### Poisson's ratio and maximum zone-centre phonon frequency without LO shift for crystals that contain boron

The values in the table are not measured but calculated: Poisson's ratio and maximum zone-centre phonon frequency without LO shift for 10 crystals that contain boron, obtained with PET-OMat-S in UPET.

| crystal | structure | Poisson's ratio | max. phonon at Γ, no LO shift (cm⁻¹) |
|---|---|---|---|
| InBN2 | I-42d | 0.266 | 798.7 |
| FeReB8 | C2/m | 0.216 | 909.4 |
| ScFe3B2 | P6/mmm | 0.334 | 648.6 |
| MnFeB8 | C2/m | 0.178 | 951.7 |
| In2B3Sb3As2 | Cm | 0.311 | 620.5 |
| B3SbAsP | Imm2 | 0.167 | 703.4 |
| Ga3InBBi5 | R3m | 0.306 | 439.4 |
| Fe3NiB2 | Fmm2 | 0.282 | 522.6 |
| TiTaVB3 | Imm2 | 0.291 | 652.5 |
| AlB3AsN3 | Cm | 0.277 | 1359.6 |

The maximum zone-centre phonon frequency without LO shift ranges from 439.4 cm⁻¹ for Ga3InBBi5 up to 1359.6 cm⁻¹ for AlB3AsN3. Here the Poisson's ratio and the maximum zone-centre phonon frequency without LO shift tend to move in opposite directions. Not every pair follows this. Although AlB3AsN3 has a higher Poisson's ratio than B3SbAsP (0.277 against 0.167), its maximum zone-centre phonon frequency without LO shift is higher (1359.6 cm⁻¹ against 703.4 cm⁻¹). Compare Fe3NiB2 with AlB3AsN3. Their Poisson's ratios are almost equal, 0.282 and 0.277, while their maximum zone-centre phonon frequencies without LO shift differ clearly: 522.6 cm⁻¹ against 1359.6 cm⁻¹.